Calculations with PBEsol in the unnamed plane-wave code yield the maximum zone-centre phonon frequency without LO shift, formation energy, density and volume per atom of the 8 crystals that contain molybdenum in the table.

| crystal | structure | max. phonon at Γ, no LO shift (cm⁻¹) | formation energy (eV/atom) | density (g/cm³) | volume per atom (Å³) |
|---|---|---|---|---|---|
| Pd5Mo | P-62m | 234 | -0.084 | 11.96 | 14.53 |
| CoMo2 | I4/mcm | 334 | -0.002 | 10.20 | 13.61 |
| TiAl6Mo | P4/mmm | 375 | -0.362 | 4.21 | 15.08 |
| WMo2Si6 | C222 | 422 | -0.515 | 7.58 | 13.25 |
| ReMoS6 | P4/m | 462 | -0.274 | 4.88 | 20.18 |
| Ti3MoN4 | Cmmm | 618 | -1.543 | 6.52 | 9.41 |
| Hf3Mo3C2N4 | P-3m1 | 639 | -0.546 | 11.20 | 11.16 |
| TiMo2CN2 | P-6m2 | 692 | -0.907 | 7.89 | 9.81 |

The volume per atom of ReMoS6, 20.18 Å³, is the largest in the table, and that of Ti3MoN4, 9.41 Å³, is the smallest. A larger volume per atom mostly goes with a higher formation energy. An exception is TiAl6Mo: its volume per atom is larger than that of CoMo2 (15.08 Å³ against 13.61 Å³), yet its formation energy is lower (-0.362 eV/atom against -0.002 eV/atom). The mean volume per atom is 10.13 Å³ for the 3 crystals that contain nitrogen and 15.33 Å³ for all others.